Here we turn to 18 point defects in crystals that contain silicon. Their defect formation energy and maximum gap near the Fermi level, as listed in the table, come from calculations with PBEsol performed in GPAW.

| crystal | crystal structure | defect | defect formation energy (eV) | max. gap near the Fermi level (eV) |
|---|---|---|---|---|
| Si3Ge2SnN8 | Pm | Si-on-Ge antisite (site 1 of 2), cell of 28 atoms | −2.34 | 2.63 |
| Mg4SiGeO8 | P3m1 | Si-on-Mg antisite (site 2 of 2), cell of 28 atoms | 5.15 | 1.84 |
| SiSnC2 | P3m1 | Si vacancy (site 1 of 3), cell of 35 atoms | 7.28 | 0.43 |
| Si2GeSnO8 | C2/m | Ge-on-Si antisite, cell of 36 atoms | 2.75 | 2.45 |
| SiGeO4 | C222_1 | Ge interstitial, cell of 25 atoms | 2.73 | 2.39 |
| Si | P6_3/mmc | Li interstitial, cell of 37 atoms | 0.07 | 0.28 |
| Si3CO8 | C2 | H interstitial, cell of 25 atoms | 1.53 | 2.93 |
| Mg2SiGeO6 | R3 | O vacancy (site 1 of 2), cell of 39 atoms | 5.92 | 2.91 |
| SiSn3O8 | Cmmm | O interstitial, cell of 25 atoms | 2.01 | 1.47 |
| SiC | P6_3mc | F interstitial, cell of 33 atoms | 1.95 | 2.00 |
| MgSiAs2 | I-42d | Si interstitial, cell of 33 atoms | 2.68 | 0.72 |
| La3AgSiS7 | P6_3 | La interstitial, cell of 25 atoms | 1.09 | 0.70 |
| SiO2 | C222_1 | Cu interstitial, cell of 37 atoms | 3.78 | 1.56 |
| Ge2SiN4 | spinel | Si-on-Ge antisite, cell of 28 atoms | −2.31 | 1.59 |
| Si2GeN4 | R3m | N vacancy (site 3 of 4), cell of 27 atoms | 4.26 | 0.78 |
| MgZnSiO4 | I2_12_12_1 | Zn vacancy, cell of 27 atoms | 6.60 | 3.60 |
| La2Ti2SiO9 | C2/m | Si interstitial, cell of 29 atoms | 2.93 | 1.77 |
| Si3Ge3N8 | P-6 | O interstitial, cell of 29 atoms | 1.12 | 3.03 |

No crystal in the table exceeds the Si vacancy in SiSnC2 in defect formation energy (7.28 eV), and none falls below the Si-on-Ge antisite in Si3Ge2SnN8 (−2.34 eV). Across these crystals, defect formation energy and maximum gap near the Fermi level appear to vary independently of one another. Of the crystals listed, 4 contain magnesium. Their mean defect formation energy is 5.09 eV, against 1.92 eV for the remainder.